Computed band gaps for crystals of space group Amm2

Using VASP at the HSE06 level, we obtained the band gaps of 11 crystals of space group Amm2, as listed below. Structural relaxation had been carried out beforehand with PBEsol. From the formula alone, the mean atomic mass is fixed, so it is not a computed result.

| crystal | mean atomic mass (u) | band gap (eV) |
|---|---|---|
| BaZr2PbO6 | 62.30 | 4.997 |
| Sr2ZrHfO6 | 54.09 | 5.166 |
| WMoO6 | 46.97 | 2.521 |
| MnZn3Te3Se | 89.11 | 1.920 |
| BaZr2SnO6 | 53.45 | 4.348 |
| ZnCoCu4Pb2Se8 | 89.04 | 0.000 |
| BaTi2PbO6 | 53.63 | 3.530 |
| Ga4SbP3 | 61.70 | 0.867 |
| RbNbS3 | 54.91 | 0.651 |
| NbTlF8 | 44.93 | 3.335 |
| BaHf2PbO6 | 79.75 | 5.075 |

Sr2ZrHfO6 shows the largest band gap in the set, 5.166 eV, and ZnCoCu4Pb2Se8 the smallest, 0.000 eV. The band gap and the mean atomic mass do not appear to be related in any systematic way here.

A steady rise of the band gap is seen when one element is replaced by the next heavier one of its group: BaTi2PbO6 3.530 eV, BaZr2PbO6 4.997 eV, BaHf2PbO6 5.075 eV. Similar band gaps do not guarantee similar mean atomic masses: Sr2ZrHfO6 and BaHf2PbO6 have band gaps of 5.166 eV and 5.075 eV but mean atomic masses of 54.09 u and 79.75 u. For the 6 entries that contain oxygen, the mean band gap is 4.273 eV, against 1.355 eV for the others.